**Point defects in crystals that contain aluminium, calculated maximum atomic spin moment and density of states near the Fermi level**

This table gives 8 point defects in crystals that contain aluminium with their maximum atomic spin moment and density of states near the Fermi level, calculated in VASP with LDA. Geometries come from an earlier relaxation with r2SCAN.

| crystal | crystal structure | defect | max. spin moment of an atom (μB) | DOS within 0.4 eV of the Fermi level (states/eV per atom) |
|---|---|---|---|---|
| AlNi7 | Fm-3m | Cd-doped, cell of 32 atoms | 0.4 | 1.39 |
| TaAlCo2 | Heusler | V-doped, cell of 32 atoms | 0.8 | 0.79 |
| AlFeCo2 | Heusler | Mn-doped, cell of 32 atoms | 2.7 | 0.74 |
| AlCo | CsCl type | Co-on-Al antisite, cell of 32 atoms | 1.4 | 0.62 |
| Al2CoRu | R-3m | Fe-doped, cell of 32 atoms | 1.7 | 0.61 |
| Mn3Al10 | P6_3/mmc | Ga-doped, cell of 26 atoms | 0.8 | 0.60 |
| Al3Co | P4/mmm | Mn-doped, cell of 32 atoms | 1.8 | 0.51 |
| Sr2AlMoO6 | Fm-3m | Sr vacancy, cell of 39 atoms | 0.1 | 0.33 |

The largest maximum atomic spin moment belongs to Mn-doped AlFeCo2 (2.7 μB), the smallest maximum atomic spin moment to the Sr vacancy in Sr2AlMoO6 (0.1 μB). In this set, maximum atomic spin moment does not follow density of states near the Fermi level in any clear way. The 5 crystals that contain cobalt have a mean maximum atomic spin moment of 1.7 μB, the rest 0.4 μB.